The table lists the mean nearest-neighbour distance and density of 9 crystals of three elements, calculated with PBE in the unnamed code. Mean atomic mass is derived from composition and is not a calculated result.

| crystal | mean nearest-neighbour distance (Å) | mean atomic mass (u) | density (g/cm³) |
|---|---|---|---|
| NbCr3O8 (Pm) | 1.911 | 31 | 4.58 |
| CrMoN2 (P-3m1) | 2.073 | 44 | 8.00 |
| Zr5Nb2N7 (C2/m) | 2.239 | 53 | 7.46 |
| Ag8S3O (F-43m) | 2.251 | 81 | 5.46 |
| Co3NiSi8 (I4/mmm) | 2.321 | 38 | 4.93 |
| In4Sb3As (P-43m) | 2.779 | 112 | 5.37 |
| ZrZn2Ge (P4/mmm) | 2.812 | 74 | 7.26 |
| Y2Al5In (I4/mmm) | 3.055 | 53 | 4.38 |
| GeSn2Te3 (P-3m1) | 3.118 | 115 | 6.18 |

Of these crystals, GeSn2Te3 has the largest mean nearest-neighbour distance, at 3.118 Å, and NbCr3O8 the smallest mean nearest-neighbour distance, at 1.911 Å. Where the mean nearest-neighbour distance is larger, the mean atomic mass is mostly higher as well. The tendency fails for Y2Al5In compared with Ag8S3O: mean nearest-neighbour distance 3.055 Å against 2.251 Å, yet mean atomic mass 53 u against 81 u, so its mean atomic mass is lower despite its larger mean nearest-neighbour distance.